### Ionisation energy and band gap of films that contain arsenic

Below are the ionisation energy and band gap of 6 films that contain arsenic. They were calculated with PySCF, using WC. These calculations started from structures that had already been relaxed with r2SCAN.

```
crystal,crystal structure,film,ionisation energy (eV),band gap (eV)
In3Sb2As(100),I-4m2,6.8 Å,4.549,0.2
Al2SbAs(11-20),R3m,10.5 Å,4.894,0.5
AlTlAsP(11-20),P3m1,12.3 Å,4.742,0.5
CdSnAs2(110),I-42d,8.7 Å,4.841,0.7
InAs(110),zinc blende,4.3 Å,5.005,1.5
Al2InAs3(11-20),P3m1,4.1 Å,5.413,1.9
```

Of all entries, the ionisation energy of Al2InAs3(11-20) was highest (5.413 eV), and that of In3Sb2As(100) was lowest (4.549 eV). A larger band gap generally went together with a higher ionisation energy. CdSnAs2(110) was an exception when compared with Al2SbAs(11-20). Its band gap was larger, 0.7 eV against 0.5 eV, and yet its ionisation energy was lower, 4.841 eV against 4.894 eV.